Calculations with MACE-MPA-0 in MACE were carried out for 20 crystals of the CsCl type, and the resulting lattice parameter a, maximum zone-centre phonon frequency without LO shift and elastic constant C44 are tabulated below.

| crystal | a (Å) | max. phonon at Γ, no LO shift (cm⁻¹) | C44 (GPa) |
|---|---|---|---|
| BeCo | 2.587 | 447 | 103 |
| AlFe | 2.858 | 294 | 142 |
| ZnNi | 2.890 | 214 | 104 |
| ZnCu | 2.964 | 188 | 84 |
| CoMo | 2.981 | 87 | 81 |
| GaRu | 3.038 | 179 | 85 |
| MnRh | 3.048 | 197 | 105 |
| FePd | 3.062 | 178 | 92 |
| FePt | 3.072 | 154 | 105 |
| AlPt | 3.078 | 189 | 72 |
| TiCu | 3.079 | 180 | 75 |
| CuAg | 3.117 | 172 | 66 |
| LiAu | 3.134 | 307 | 42 |
| TiPd | 3.186 | 132 | 45 |
| ScCu | 3.261 | 149 | 45 |
| ZrRu | 3.277 | 162 | 57 |
| ScAl | 3.395 | 279 | 85 |
| LiMg | 3.438 | 323 | 27 |
| AgPb | 3.676 | 64 | 10 |
| LaZn | 3.763 | 108 | 31 |

On the whole, a higher elastic constant C44 is accompanied by a smaller lattice parameter a, though some exceptions occur. The trend does not hold for FePt and ZnCu: although FePt has the higher elastic constant C44 of the two (105 GPa against 84 GPa), its lattice parameter a of 3.072 Å is larger than the 2.964 Å of ZnCu.